Listed here are 6 point defects in crystals that contain bromine and their change in volume per atom, gap between filled and empty levels, substitution energy and distance to the site's neighbours, each value calculated by VASP with PBE+D3(BJ).

```
crystal	crystal structure	defect	change in volume (%)	gap between filled and empty levels (eV)	substitution energy (eV)	mean distance to neighbours (Å)
CdHgBr4	P-4m2	Al-doped, +2% biaxial strain in the (001) plane, cell of 24 atoms	-2.43	0.00	0.04	2.35
Bi2BrClO2	Imma	Cd-doped, cell of 24 atoms	-0.55	0.00	2.18	2.40
LiInI2Br2	P2/m	Sn-doped, cell of 24 atoms	0.11	0.00	0.63	2.93
SnPb2I4Br2	P3m1	Cl-doped, cell of 36 atoms	-0.46	2.06	-0.16	2.93
SbBr3	C2/m	I-doped, cell of 32 atoms	1.04	2.15	0.24	3.00
LuScBr2O2	P4mm	Se-doped, cell of 24 atoms	-0.94	0.03	2.60	3.03
```

On the whole, distance to the site's neighbours follows gap between filled and empty levels: the larger the gap between filled and empty levels, the larger the distance to the site's neighbours, with exceptions. Compare Cl-doped SnPb2I4Br2 and Se-doped LuScBr2O2. Cl-doped SnPb2I4Br2 has a larger gap between filled and empty levels (2.06 eV vs 0.03 eV), but its distance to the site's neighbours is smaller: 2.93 Å vs 3.03 Å. Each defect is neutral, and its energy is for atoms exchanged with the pure elements.